### On the maximum shift of a host atom, outward shift of the neighbours, defect formation energy and gap between filled and empty levels of chlorine vacancies in crystals that contain chlorine

For 17 chlorine vacancies in crystals that contain chlorine, the maximum shift of a host atom, outward shift of the neighbours, defect formation energy and gap between filled and empty levels were calculated with PBE using VASP, and the results are given in the following table.

```
crystal	crystal structure	defect	max. shift of a host atom (Å)	mean outward shift of neighbours (Å)	defect formation energy (eV)	gap between filled and empty levels (eV)
KLaCl4	R-3m	Cl vacancy (4-fold site), cell of 23 atoms	0.187	0.17	4.1	0.020
Ag2BrCl	R-3m	Cl vacancy, −1.5% biaxial strain in the (0001) plane, cell of 27 atoms	0.373	0.31	2.7	0.000
NaAg3Br2Cl2	P4mm	Cl vacancy (next to 2 Ag and 4 Na), cell of 31 atoms	0.352	0.15	3.3	0.000
CsK3Cl4	Pm-3m	Cl vacancy (next to 6 K), cell of 31 atoms	0.086	0.09	4.4	0.149
KCl	rock salt	Cl vacancy, cell of 31 atoms	0.029	0.03	4.5	0.195
KNaCl2	P4/mmm	Cl vacancy (next to 4 K and 2 Na), cell of 31 atoms	0.160	0.01	4.3	0.057
Cd2HgCl6	–	Cl vacancy (next to 3 Cd), sheet, cell of 26 atoms	0.404	0.35	2.6	0.000
AgCl	rock salt	Cl vacancy, cell of 31 atoms	0.784	-0.74	0.6	0.000
AlCl3	R-3c	Cl vacancy, cell of 31 atoms	0.257	0.22	3.5	0.000
Mg2PCl	P3m1	Cl vacancy, cell of 35 atoms	0.222	-0.22	4.1	0.268
Li2MnCl4	I4/mmm	Cl vacancy (5-fold site), cell of 27 atoms	0.295	0.25	4.0	0.000
RbClO3	R3m	Cl vacancy, cell of 34 atoms	1.240	-0.44	1.3	1.199
Ca3PCl3	Pm-3m	Cl vacancy, cell of 27 atoms	0.009	0.00	4.4	0.546
Na4BrCl3	Immm	Cl vacancy (site 1 of 2), −0.75% biaxial strain in the (100) plane, cell of 31 atoms	0.062	0.00	4.4	0.000
YClO	P4/nmm	Cl vacancy, cell of 23 atoms	0.178	-0.04	3.9	0.325
K2NaCl3	P-3m1	Cl vacancy (next to 3 K and 3 Na), −1.2% biaxial strain in the (0001) plane, cell of 23 atoms	0.055	0.03	4.4	0.000
MgCl2	P4_2/mnm	Cl vacancy, −1% biaxial strain in the (001) plane, cell of 23 atoms	0.112	-0.06	1.5	0.319
```

The maximum shift of a host atom ranged from 0.009 Å for the Cl vacancy in Ca3PCl3 to 1.240 Å for the Cl vacancy in RbClO3. The table showed a tendency for the defect formation energy to be lower in crystals where the maximum shift of a host atom was larger. This tendency did not hold for the Cl vacancy in Li2MnCl4 and the Cl vacancy in MgCl2. Although the Cl vacancy in Li2MnCl4 had the larger maximum shift of a host atom (0.295 Å against 0.112 Å), its defect formation energy of 4.0 eV was higher than the 1.5 eV of the Cl vacancy in MgCl2. Only neutral defects were considered, and the reference for exchanged atoms was the pure elements.